**Table of density of states near the Fermi level and work function for films that contain magnesium**

The table below lists the density of states near the Fermi level and work function of 15 films that contain magnesium. All values were calculated with PBEsol in VASP 6.6.1.

```
crystal,crystal structure,film,DOS within 0.2 eV of the Fermi level (states/eV per atom),work function (eV)
MgSc6Zn2Al3(110),–,"7 Å, Zn at the surface",0.95,3.9
Li2Mg4CoAu(11-20),R-3m,9.0 Å,0.57,3.9
MgAg(110),CsCl type,7.0 Å,0.46,4.0
LaMgAg2(110),–,"10 Å, La at the surface",0.79,2.8
MgCr4Al(110),–,"8 Å, Mg at the surface",1.15,4.3
Mg3Sn(0001),–,"13 Å, Mg at the surface",0.41,3.7
Mg3Cd(111),Cu3Au type,7.6 Å,0.56,3.9
MgNi(110),CsCl type,10.6 Å,0.51,4.1
BaMg2Pb2(100),P4/nmm,4.9 Å,0.46,3.3
Mg4Ge3Sn2(111),–,"11 Å, Sn at the surface",0.19,4.0
MgNi2Ag2(100),–,"8 Å, Mg at the surface",0.69,3.8
Mg2Zn3CuO6(10-10),–,"10 Å, Cu at the surface",0.38,5.8
Lu2MgGa(110),Heusler,7.5 Å,0.76,3.9
MgHf2In4(100),–,"10 Å, Mg at the surface",0.76,3.7
Mg4Ni3(001),C2/m,16.0 Å,0.62,3.9
```

The two ends of the work function column are Mg2Zn3CuO6(10-10), whose value of 5.8 eV is the largest, and LaMgAg2(110), whose value of 2.8 eV is the smallest. There is no clear connection here between the density of states near the Fermi level and the work function.